Calculated volume per atom and density of crystals of space group P-3m1

The table below lists the volume per atom and density of 8 crystals of space group P-3m1, calculated with r2SCAN in VASP. The column of mean atomic mass derives from the chemical formula rather than from the calculations.

| crystal | mean atomic mass (u) | volume per atom (Å³) | density (g/cm³) |
|---|---|---|---|
| Sn3P2 | 83.62 | 24.2 | 5.7 |
| Be3C2 | 10.21 | 7.2 | 2.4 |
| Rb3H | 64.35 | 55.8 | 1.9 |
| SrAl2H2 | 28.72 | 16.7 | 2.8 |
| Si2B3 | 17.72 | 9.3 | 3.2 |
| CdI2 | 122.07 | 38.6 | 5.2 |
| GeSb4Te7 | 121.07 | 33.0 | 6.1 |
| Ta3C2 | 113.37 | 12.8 | 14.7 |

- For volume per atom, the extremes are Rb3H with 55.8 Å³ and Be3C2 with 7.2 Å³.
- Crystals with a higher mean atomic mass mostly have a larger volume per atom as well.
- One case against the tendency: GeSb4Te7, with a higher mean atomic mass than Rb3H (121.07 u against 64.35 u), has a volume per atom of 33.0 Å³, which is smaller than the 55.8 Å³ of Rb3H.